### Band gaps for crystals that contain lanthanum

This table gives the band gaps of 12 crystals that contain lanthanum. The values come from RPBE calculations run in PySCF. Atomic positions and cells were relaxed beforehand with PBE. The column with the mean atomic mass comes from the formula alone.

```
crystal                mean atomic mass (u)  band gap (eV)
LaTe (rock salt)                      133.3            0.0
LaYAl2O6 (P4/mmm)                      37.8            3.1
LaLuAl2O6 (R32)                        46.4            5.1
LaLuO3 (P3m1)                          72.4            4.2
LaPtBi (half-Heusler)                 181.0            0.0
KLaTi2O6 (Amm2)                        37.0            2.1
LaHf3Bi5 (P-62m)                      191.0            0.0
LaYO3 (P3m1)                           55.2            4.1
LaYAl2O6 (R32)                         37.8            4.8
La4PbSb2 (I-42d)                      143.8            0.0
LaScAl2O6 (R32)                        33.4            3.8
LaGdPt2Bi2 (P-4m2)                    184.0            0.0
```

Split the table by whether the crystals contain oxygen. The 7 that do have a mean band gap of 3.9 eV. The others average 0.0 eV. The mean atomic mass and the band gap tend to move in opposite directions. Where the mean atomic mass is higher, the band gap is mostly smaller. Against the trend, the band gap of LaLuAl2O6 is larger than that of LaScAl2O6, at 5.1 eV against 3.8 eV. This holds although the mean atomic mass of LaLuAl2O6 is higher, at 46.4 u against 33.4 u.

Band gaps from RPBE are usually too small compared with measurement.